The values of density of states near the Fermi level, mean nearest-neighbour distance and density shown here for 12 crystals of space group Immm come from AM05 calculations carried out in SIESTA 5.4.2. The column for mean atomic mass is derived from the formula alone and is not a calculated result.

```
crystal,DOS within 0.2 eV of the Fermi level (states/eV per atom),mean atomic mass (u),mean nearest-neighbour distance (Å),density (g/cm³)
LiSi,0.2,17.51,2.406,1.6
LiGe,0.2,39.78,2.487,3.4
Y2AlNi2,0.7,64.44,2.624,5.9
ZrTi4N5,0.4,35.27,2.110,5.9
Ti2NbN3,0.4,38.44,2.108,6.6
Ti2MoN3,0.4,38.95,2.090,6.8
Al2CuAg2,0.3,66.65,2.660,7.3
Ti2TaN3,0.4,53.12,2.114,9.1
Ti2WN3,0.4,53.60,2.100,9.4
InAgBi2,0.5,160.16,2.973,9.7
CuAgAu2Sn2,0.3,133.80,2.727,11.7
Ni2W3,0.7,133.78,2.595,16.3
```

There is a general tendency here: where the mean nearest-neighbour distance is larger, the mean atomic mass is usually higher as well. This does not hold for LiSi and Ti2WN3. The mean nearest-neighbour distance of LiSi is larger (2.406 Å against 2.100 Å), but its mean atomic mass of 17.51 u is lower than the 53.60 u of Ti2WN3.

Another counter-example: although ZrTi4N5 has a larger mean nearest-neighbour distance than Ti2MoN3 (2.110 Å and 2.090 Å respectively), its mean atomic mass is lower, at 35.27 u compared with 38.95 u. The mean nearest-neighbour distance of Y2AlNi2 and of Ni2W3 is nearly identical, at 2.624 Å and 2.595 Å, yet the mean atomic mass is 64.44 u for Y2AlNi2 and 133.78 u for Ni2W3. InAgBi2 has the largest mean nearest-neighbour distance in the table, at 2.973 Å, while Ti2MoN3 has the smallest mean nearest-neighbour distance, at 2.090 Å.